### Properties of crystals of space group P-43m that contain tellurium: minimum direct gaps

Calculations with PBE0 in VASP 6.6.1 supplied the minimum direct gaps shown below for 9 crystals of space group P-43m that contain tellurium. The crystal structures had previously been relaxed with PBE. The mean atomic mass is not a calculated result but follows directly from the formula. Such calculations leave open whether each of these crystals can be made, and some of them exist only on paper.

```
crystal     minimum direct gap (eV)  mean atomic mass (u)
Hg4TeSe3                      0.776                 145.9
TaCu3Te4                      3.032                 110.2
Cd4TeSe3                      2.044                 101.8
SrLi3InTe4                    2.460                  81.5
Zn4TeSe3                      2.726                  78.3
SrLi3GaTe4                    2.197                  76.5
SrLi3ScTe4                    3.663                  73.8
SrLi3AlTe4                    2.922                  71.8
Mg4TeSe3                      3.687                  57.7
```

On the whole, the mean atomic mass is lower where the minimum direct gap is larger. One exception is TaCu3Te4: its minimum direct gap of 3.032 eV is larger than the 2.197 eV of SrLi3GaTe4, but its mean atomic mass, 110.2 u, is higher than that of SrLi3GaTe4, 76.5 u. In this table the largest minimum direct gap belongs to Mg4TeSe3 (3.687 eV) and the smallest to Hg4TeSe3 (0.776 eV).